### Calculated band gaps for crystals that contain lithium

Using VASP 6.6.1 with G0W0@PBE, the band gaps were calculated for 12 crystals that contain lithium, and the results are collected in the table below. A separate method, PBEsol, was used to relax the crystal structures before these calculations were made. It should be said that the mean atomic mass is taken from the formula and not from the calculations.

| crystal | structure | band gap (eV) | mean atomic mass (u) |
|---|---|---|---|
| Li5BiO | F-43m | 0.6 | 37 |
| KLiBi2O6 | R32 | 0.7 | 56 |
| LiSbTe2 | R-3m | 1.1 | 96 |
| LiBiTeSe | Pmn2_1 | 1.1 | 106 |
| LiMgBi | half-Heusler | 1.2 | 80 |
| LiGaO2 | P4/mmm | 2.7 | 27 |
| LiAgCl2 | P4/mmm | 2.8 | 46 |
| Li4SO | P4/mmm | 4.6 | 13 |
| LiBr | CsCl type | 5.0 | 43 |
| Li3BrCl2 | Immm | 8.0 | 29 |
| LiAlO2 | R-3m | 9.3 | 16 |
| LiAlF4 | Cmmm | 12.1 | 18 |

In most cases, a crystal with a higher mean atomic mass has a smaller band gap. An exception is LiMgBi: its mean atomic mass is higher than that of Li5BiO (80 u against 37 u), yet its band gap is larger (1.2 eV against 0.6 eV). The 4 crystals that contain bismuth have a mean band gap of 0.9 eV, while the others have a mean band gap of 5.7 eV.